For 9 crystals that contain nitrogen, the mean nearest-neighbour distance, Poisson's ratio and bulk modulus were calculated with PET-MAD-S 1.6, using UPET. The results are given in the following table.

```json
[
  {"crystal": "Zr3Si3N8", "structure": "Pm", "mean nearest-neighbour distance (Å)": 1.8242, "Poisson's ratio": 0.412, "bulk modulus (GPa)": 177.2},
  {"crystal": "Ga3In2N5", "structure": "C2", "mean nearest-neighbour distance (Å)": 1.9918, "Poisson's ratio": 0.286, "bulk modulus (GPa)": 166.3},
  {"crystal": "Nb2MoCN2", "structure": "P3m1", "mean nearest-neighbour distance (Å)": 2.2080, "Poisson's ratio": 0.215, "bulk modulus (GPa)": 271.1},
  {"crystal": "Hf2Ti2CN3", "structure": "Cm", "mean nearest-neighbour distance (Å)": 2.1808, "Poisson's ratio": 0.225, "bulk modulus (GPa)": 235.9},
  {"crystal": "YScN2", "structure": "C2/m", "mean nearest-neighbour distance (Å)": 2.2853, "Poisson's ratio": 0.173, "bulk modulus (GPa)": 159.3},
  {"crystal": "Ta2Nb2CN3", "structure": "Cm", "mean nearest-neighbour distance (Å)": 2.1488, "Poisson's ratio": 0.295, "bulk modulus (GPa)": 274.9},
  {"crystal": "Si3N4", "structure": "P6_3/m", "mean nearest-neighbour distance (Å)": 1.7318, "Poisson's ratio": 0.279, "bulk modulus (GPa)": 236.9},
  {"crystal": "ZrMoCN", "structure": "P3m1", "mean nearest-neighbour distance (Å)": 2.1974, "Poisson's ratio": 0.222, "bulk modulus (GPa)": 243.7},
  {"crystal": "Zr4Hf2CN5", "structure": "C2/m", "mean nearest-neighbour distance (Å)": 2.2791, "Poisson's ratio": 0.225, "bulk modulus (GPa)": 210.8}
]
```

A tendency was apparent for the Poisson's ratio to be lower in crystals whose mean nearest-neighbour distance was larger. A comparison of Ta2Nb2CN3 and Si3N4 gave a contrary result: Ta2Nb2CN3 had a larger mean nearest-neighbour distance (2.1488 Å, against 1.7318 Å for Si3N4), but its Poisson's ratio was higher (0.295, against 0.279). The mean nearest-neighbour distance ranged from 1.7318 Å for Si3N4 to 2.2853 Å for YScN2.